Films with (11-20) faces: minimum direct gap, surface energy and mean nearest-neighbour distance

For 9 films with (11-20) faces, the following table gives the minimum direct gap, surface energy and mean nearest-neighbour distance as calculated with r2SCAN in VASP.

```
crystal            crystal structure   film  minimum direct gap (eV)  surface energy (J/m²)  mean nearest-neighbour distance (Å)
GeSn2Te2Se(11-20)               P3m1  4.3 Å                    1.351                    0.2                                 2.76
HgPbS2(11-20)                    R3m  6.1 Å                    1.791                    0.3                                 2.53
ZnHgTeSe(11-20)                 P3m1  6.5 Å                    1.655                    0.2                                 2.51
AlGaInAs3(11-20)                P3m1  4.2 Å                    2.114                    0.5                                 2.43
GaInP2(11-20)                   P3m1  6.0 Å                    1.610                    0.7                                 2.38
Si2Ge2SnC(11-20)                P3m1  7.6 Å                    0.201                    1.2                                 2.16
Si3Ge4C(11-20)                  P3m1  3.7 Å                    0.997                    0.6                                 2.15
ZnCdO2(11-20)                   P3m1  6.8 Å                    1.210                    0.8                                 1.97
Al2CO(11-20)                   P-6m2  6.9 Å                    2.960                    1.4                                 1.92
```

The mean surface energy is 1.1 J/m² among the 3 crystals that contain carbon, compared with 0.5 J/m² among the rest. The surface energy and the mean nearest-neighbour distance mostly pull in opposite directions here: a higher surface energy usually comes with a smaller mean nearest-neighbour distance. Not all crystals follow this pattern. The surface energy is higher for HgPbS2(11-20) (0.3 J/m²) than for ZnHgTeSe(11-20) (0.2 J/m²), whereas the mean nearest-neighbour distance of HgPbS2(11-20) (2.53 Å) is larger than that of ZnHgTeSe(11-20) (2.51 Å).